Calculations with LDA in SIESTA provide the volume per atom, formation energy, band gap and density of 12 crystals that contain scandium, which are given in the table below. It is usual for LDA to give band gaps that are smaller than those measured. Calculations of this kind do not show whether all of these crystals can be made, and some of them exist only on paper.

```
crystal            volume per atom (Å³)  formation energy (eV/atom)  band gap (eV)  density (g/cm³)
Sc2CuAg (P4mm)                    17.29                      -0.145           0.00             6.27
YSc3Cu4 (Im-3m)                   16.55                      -0.219           0.00             5.99
ScAg4 (I4/m)                      16.59                      -0.263           0.00             9.54
ScBN2 (P-6m2)                     10.40                      -0.418           0.00             3.34
NaScZn4N4 (P2/m)                  10.86                      -0.764           1.19             5.89
Y3Sc2Ga3N8 (Cm)                   12.23                      -1.658           1.39             5.75
ScAl5N6 (R32)                     10.09                      -1.889           2.69             3.62
ScAlN2 (R-3m)                      9.54                      -2.168           0.60             4.35
YSc2AlN4 (P1)                     11.27                      -2.171           0.37             4.82
ScNbSi2O8 (I-4m2)                 10.11                      -3.334           2.92             4.41
Sc2Si2O7 (C2/m)                   11.12                      -3.571           4.44             3.50
ScNbO4 (Pc)                       10.44                      -3.573           2.60             5.35
```

ScAg4 shows the highest density in the table (9.54 g/cm³), while the lowest belongs to ScBN2 (3.34 g/cm³). As the volume per atom increases, the density mostly increases too.

Compare ScBN2 with ScAlN2. The volume per atom is larger for ScBN2 (10.40 Å³, against 9.54 Å³), while the density of ScBN2 is lower (3.34 g/cm³, against 4.35 g/cm³). The tendency is also not followed by Sc2Si2O7 and ScNbSi2O8. In this pair it is Sc2Si2O7 that has the larger volume per atom, at 11.12 Å³ compared with 10.11 Å³ for ScNbSi2O8. Its density, however, is lower, amounting to 3.50 g/cm³ as against 4.41 g/cm³. The density equals the mean atomic mass divided by the volume per atom. With the mass in u and the volume in Å³, multiplying by 1.6605 gives the density in g/cm³. YSc3Cu4 (volume per atom 16.55 Å³, density 5.99 g/cm³) and ScAg4 (volume per atom 16.59 Å³, density 9.54 g/cm³) agree closely in the first property and differ clearly in the second.